Computed maximum shift of a host atom, density of states near the Fermi level and defect formation energy for a set of point defects in crystals that contain nickel

I calculated the maximum shift of a host atom, density of states near the Fermi level and defect formation energy of 12 point defects in crystals that contain nickel with r2SCAN, using the unnamed plane-wave code, and the values are collected below.

```
crystal      crystal structure                                                                         defect  max. shift of a host atom (Å)  DOS within 0.4 eV of the Fermi level (states/eV per atom)  defect formation energy (eV)
Ti2CoNi2Si4               P3m1                                            Ni-on-Co antisite, cell of 36 atoms                          0.036                                                        0.3                         -0.33
Ni2Si3                P6_3/mmc                                                   Ni vacancy, cell of 39 atoms                          0.245                                                        0.3                          1.34
Ni3S4                    Fd-3m                                             Ni-on-S antisite, cell of 28 atoms                          0.319                                                        0.5                          1.34
CoNi9Pd2                P4/mmm                                     Ni vacancy (site 2 of 4), cell of 47 atoms                          0.084                                                        1.1                          1.19
Ti2CoNiSi8                Cmmm                                              Si interstitial, cell of 25 atoms                          0.067                                                        0.3                          0.36
SrZrNi4P4                 C2/m                                               O interstitial, cell of 31 atoms                          0.619                                                        0.3                         -1.09
Th2Ni17               P6_3/mmc                             Ni-on-Th antisite (18-fold site), cell of 38 atoms                          0.080                                                        1.1                          5.00
Al6Co3NiRu2               Pmmm                              Al-on-Co antisite (site 1 of 2), cell of 24 atoms                          0.138                                                        0.3                          0.82
CoNiSi4                   R-3m                              Ni-on-Si antisite (4-fold site), cell of 24 atoms                          0.061                                                        0.4                          1.07
NiTe                 NiAs type  Te-on-Ni antisite, +0.5% biaxial strain in the (0001) plane, cell of 32 atoms                          0.251                                                        0.6                          3.17
ZrNiRuSi2                I-4m2                                                   Si vacancy, cell of 24 atoms                          0.330                                                        0.5                          3.17
CaNi3O4                  Pm-3n                                                    O vacancy, cell of 31 atoms                          0.047                                                        0.4                          4.48
```

The defect formation energy ranges from -1.09 eV for the O interstitial in SrZrNi4P4 to 5.00 eV for the Ni-on-Th antisite in Th2Ni17. Broadly, the density of states near the Fermi level rises with the defect formation energy across the table, though not in every case.

An exception to this tendency: the O vacancy in CaNi3O4 has a defect formation energy of 4.48 eV, above the 1.19 eV of the Ni vacancy in CoNi9Pd2, but its density of states near the Fermi level (0.4 states/eV per atom) is lower than that of the Ni vacancy in CoNi9Pd2 (1.1 states/eV per atom). I also see the tendency broken for the Ni vacancy in Ni2Si3 against the Ni-on-Si antisite in CoNiSi4. With 1.34 eV, the Ni vacancy in Ni2Si3 has a higher defect formation energy than the Ni-on-Si antisite in CoNiSi4 (1.07 eV), while its density of states near the Fermi level (0.3 states/eV per atom) is lower than that of the Ni-on-Si antisite in CoNiSi4 (0.4 states/eV per atom). Each defect is neutral, and its energy assumes that atoms are exchanged with the pure elements.